Comparison of point defects in crystals that contain carbon by density of states near the Fermi level and defect formation energy

The table lists the density of states near the Fermi level and defect formation energy of 11 point defects in crystals that contain carbon, calculated with PBEsol in ABINIT.

| crystal | crystal structure | defect | DOS within 0.4 eV of the Fermi level (states/eV per atom) | defect formation energy (eV) |
|---|---|---|---|---|
| Si8GeC7 | Cm | C interstitial, cell of 33 atoms | 0.064 | 4.515 |
| Si7C | Amm2 | Si-on-C antisite, cell of 32 atoms | 0.108 | −0.105 |
| SiC | I4/mmm | C vacancy, +2% biaxial strain in the (001) plane, cell of 31 atoms | 0.114 | 1.075 |
| Si3C | P-4m2 | C vacancy, cell of 31 atoms | 0.254 | 0.919 |
| WMoC2 | Pmm2 | W vacancy, cell of 31 atoms | 0.310 | 6.642 |
| WMoSi2C4 | P3m1 | C vacancy (next to 3 Mo and 1 Si), cell of 31 atoms | 0.318 | 0.695 |
| ScTaC2 | R-3m | Ta vacancy, cell of 27 atoms | 0.336 | 9.676 |
| WSiC2 | P6_3mc | Si vacancy, cell of 31 atoms | 0.347 | 4.187 |
| Ta3NbSi4C8 | I-4m2 | Si vacancy, cell of 31 atoms | 0.359 | 2.340 |
| TaC | NiAs type | O interstitial, cell of 37 atoms | 0.394 | −0.164 |
| Ti4AlGaC2 | P-6m2 | Ga vacancy, cell of 31 atoms | 0.479 | 2.852 |

At the top of the defect formation energy scale stands the Ta vacancy in ScTaC2 with 9.676 eV, at the bottom the O interstitial in TaC with −0.164 eV. Ranked by density of states near the Fermi level, the crystals show no orderly sequence in defect formation energy. The 7 crystals that contain silicon have a mean defect formation energy of 1.947 eV, the others one of 4.752 eV. The defects are neutral, and their energies refer to atoms exchanged with the pure elements.